### Crystals of space group P4/mmm compared by density, density of states near the Fermi level and Fermi velocity

Collected below are 7 crystals of space group P4/mmm and their density, density of states near the Fermi level and Fermi velocity, each value the result of a rev-vdW-DF2 calculation in VASP.

```
crystal  density (g/cm³)  DOS within 0.2 eV of the Fermi level (states/eV per atom)  mean Fermi velocity (×10⁵ m/s)
Hg2Pd               12.5                                                        0.4                            7.09
InCu2Au             11.7                                                        0.3                           11.53
Nb2AgRu              9.9                                                        0.9                            3.90
NbMoN2               8.6                                                        0.7                            5.33
Ti2CuMo              7.1                                                        1.0                            3.16
Ga2PN                5.6                                                        0.4                            5.29
Sc2ZnGa              5.1                                                        0.7                            3.35
```

- Hg2Pd tops the list for density with 12.5 g/cm³, while Sc2ZnGa comes last with 5.1 g/cm³.
- As a rule, Fermi velocity and density rise together in this table.
- The tendency has exceptions, among them InCu2Au and Hg2Pd. Although the Fermi velocity of InCu2Au is higher, at 11.53 ×10⁵ m/s against 7.09 ×10⁵ m/s, its density is lower: 11.7 g/cm³ against 12.5 g/cm³.
- Although NbMoN2 and Ga2PN share nearly the same Fermi velocity (5.33 ×10⁵ m/s and 5.29 ×10⁵ m/s), they differ clearly in density, with 8.6 g/cm³ and 5.6 g/cm³.